## A table of electronic permittivity, static permittivity, density and formation energy for crystals that contain aluminium

Below are the electronic permittivity, static permittivity, density and formation energy of 6 crystals that contain aluminium. Each value comes from a PBEsol calculation carried out in VASP. These results say nothing about whether every crystal listed can be synthesised, and some are known only as computed structures.

| crystal | electronic relative permittivity | static relative permittivity | density (g/cm³) | formation energy (eV/atom) |
|---|---|---|---|---|
| La2AlGaO6 (I4/m) | 4.8 | 29.12 | 7.0 | -3.1271 |
| YAlInN3 (P3m1) | 8.4 | 39.31 | 6.4 | -0.8794 |
| Al3InB2N6 (P1) | 5.3 | 10.48 | 4.5 | -1.0365 |
| AlAgS2 (P6_3/mmc) | 7.3 | 10.17 | 4.3 | -0.7421 |
| AlN (zinc blende) | 4.6 | 8.49 | 3.2 | -1.4979 |
| Al2O3 (I4/mmm) | 2.7 | 7.75 | 2.8 | -2.9881 |

Among these crystals, Al2O3 has the lowest density, 2.8 g/cm³, and La2AlGaO6 the highest, 7.0 g/cm³. Crystals with a higher static permittivity tend to have a higher density as well. YAlInN3 and La2AlGaO6 provide a counterexample. The static permittivity of YAlInN3 is higher (39.31 against 29.12), but the density of YAlInN3 is lower (6.4 g/cm³ against 7.0 g/cm³).